# Calculated density and volume per atom for crystals that contain oxygen

This entry gives density and volume per atom for 17 crystals that contain oxygen. The values come from r2SCAN+D4 calculations in the unnamed code. Mean atomic mass does not depend on the calculations. The formula fixes it.

```
crystal         structure  density (g/cm³)  mean atomic mass (u)  volume per atom (Å³)
HfO2             fluorite            10.86                 70.16                  10.7
Ag2O                Pn-3m             7.24                 77.25                  17.7
CeO2             fluorite             7.16                 57.37                  13.3
KTaO3    cubic perovskite             7.03                 53.61                  12.7
NiO             rock salt             6.80                 37.35                   9.1
La2O3               P-3m1             6.64                 65.16                  16.3
SnO                P4/nmm             6.44                 67.35                  17.4
Cu2O                Pn-3m             6.27                 47.70                  12.6
BaZrO3   cubic perovskite             6.21                 55.31                  14.8
BaO             rock salt             6.02                 76.66                  21.2
TeO2           P2_12_12_1             5.75                 53.20                  15.4
Nb2O5                C2/m             4.52                 37.97                  13.9
SiO2               rutile             4.30                 20.03                   7.7
V2O5                 C2/c             4.27                 25.98                  10.1
SrO              P6_3/mmc             4.26                 51.81                  20.2
TiO2             I4_1/amd             3.90                 26.62                  11.3
MgO               WC type             3.49                 20.15                   9.6
```

Volume per atom and mean atomic mass tend to rise together. Where the volume per atom is larger, the mean atomic mass is mostly higher. An example that breaks the trend is SrO, whose volume per atom of 20.2 Å³ is larger than the 10.7 Å³ of HfO2, but whose mean atomic mass of 51.81 u is lower than the 70.16 u of HfO2.